Summary of computed minimum direct gaps for crystals of space group P-1

For 7 crystals of space group P-1, the minimum direct gaps were calculated with PBE+D3(BJ) using GPAW 26.7.0. The results are given in the table below. The values of mean atomic mass were taken from the formulas and were not part of the computed results. Whether all of these crystals can actually be made was not addressed by the calculations, and some of them exist only on paper.

\begin{tabular}{lrr}
\hline
crystal & minimum direct gap (eV) & mean atomic mass (u) \\
\hline
Re3Te2Se2Br & 0.819 & 131.5 \\
TeI & 0.539 & 127.2 \\
Re3Se4Cl & 1.159 & 113.7 \\
Zr3Se2S4 & 1.038 & 62.2 \\
As2S3 & 1.770 & 49.2 \\
RbBH8O7 & 3.893 & 12.7 \\
NaH4C3N3O4 & 4.628 & 11.3 \\
\hline
\end{tabular}

A tendency was seen for the mean atomic mass to be lower in crystals with a larger minimum direct gap. The trend was broken by Re3Te2Se2Br and TeI: although the minimum direct gap was larger for Re3Te2Se2Br (0.819 eV) than for TeI (0.539 eV), the mean atomic mass of Re3Te2Se2Br was higher, at 131.5 u against 127.2 u. With 4.628 eV, NaH4C3N3O4 showed the largest minimum direct gap of all entries. At the other end, the minimum direct gap of TeI was 0.539 eV. A mean minimum direct gap of 1.005 eV was found for the 3 crystals that contain selenium, against 2.708 eV for the others.